Survey of band gaps across crystals that contain oxygen

Calculations with PBEsol in CP2K 2026.2 give the band gaps of 14 crystals that contain oxygen. The table collects the results. The structures used here come from an earlier relaxation with PBE. The mean atomic mass is not a result of the calculations. It follows directly from the formula.

| crystal | mean atomic mass (u) | band gap (eV) |
|---|---|---|
| TaO2 (rutile) | 70.98 | 0.00 |
| NaNb2AlO6 (P4/mmm) | 33.18 | 0.00 |
| Fe3SbO7 (R3m) | 36.48 | 0.00 |
| Sr2HfNbO6 (P4/mmm) | 54.26 | 0.00 |
| Co2Sb2SO (Pm) | 68.24 | 0.00 |
| Cu2O (Pn-3m) | 47.70 | 0.31 |
| LaCuSeO (P4/nmm) | 74.36 | 1.37 |
| CaCu2O2 (I4_1/amd) | 39.83 | 1.37 |
| CaTi2PbO6 (P4mm) | 43.90 | 1.59 |
| GeO2 (I4_1/amd) | 34.88 | 1.83 |
| LaAlO3 (P3m1) | 42.78 | 1.94 |
| BaTiO3 (Amm2) | 46.64 | 2.33 |
| ZrHfO4 (R-3m) | 55.62 | 3.50 |
| HfO2 (fluorite) | 70.16 | 3.85 |

No clear connection between the mean atomic mass and the band gap can be seen here.